A table of maximum zone-centre phonon frequency without LO shift, volume per atom, Poisson's ratio and bulk modulus for crystals that contain indium

The table below lists maximum zone-centre phonon frequency without LO shift, volume per atom, Poisson's ratio and bulk modulus for 10 crystals that contain indium. All values were calculated with SevenNet-0+D3(BJ) in SevenNet 0.13.0.

| crystal | structure | max. phonon at Γ, no LO shift (cm⁻¹) | volume per atom (Å³) | Poisson's ratio | bulk modulus (GPa) |
|---|---|---|---|---|---|
| In2Cd3GeO8 | Cm | 709.68 | 13.862 | 0.401 | 113.89 |
| In2BiSbTe6 | R3m | 162.01 | 31.224 | 0.397 | 41.29 |
| GaInCu2O4 | Pmma | 727.77 | 12.560 | 0.384 | 143.31 |
| ScGa2InO6 | Cm | 691.13 | 12.177 | 0.365 | 117.65 |
| SrLi3InTe4 | P-43m | 329.87 | 32.755 | 0.352 | 25.70 |
| YGa2InO6 | P-3m1 | 669.29 | 12.187 | 0.330 | 165.01 |
| In2HgS4 | I-4 | 305.95 | 25.490 | 0.326 | 32.28 |
| AlGaIn2O6 | R3 | 641.72 | 11.034 | 0.325 | 180.85 |
| Ga5InTe6 | Cm | 235.89 | 30.366 | 0.320 | 24.54 |
| Ga2In2SeS3 | Cm | 314.49 | 24.739 | 0.315 | 32.35 |

The maximum zone-centre phonon frequency without LO shift ranges from 162.01 cm⁻¹ for In2BiSbTe6 to 727.77 cm⁻¹ for GaInCu2O4. Crystals with a larger volume per atom tend to have a lower maximum zone-centre phonon frequency without LO shift. For In2Cd3GeO8 and AlGaIn2O6 the pattern is reversed: In2Cd3GeO8 leads in volume per atom (13.862 Å³ against 11.034 Å³), yet its maximum zone-centre phonon frequency without LO shift is higher (709.68 cm⁻¹ against 641.72 cm⁻¹). GaInCu2O4 and ScGa2InO6 do not follow the tendency either, since GaInCu2O4 has the larger volume per atom (12.560 Å³ vs. 12.177 Å³) while its maximum zone-centre phonon frequency without LO shift is higher than that of ScGa2InO6 (727.77 cm⁻¹ vs. 691.13 cm⁻¹). Calculations of this kind do not show whether all of these crystals can be made, and some of them exist only on paper.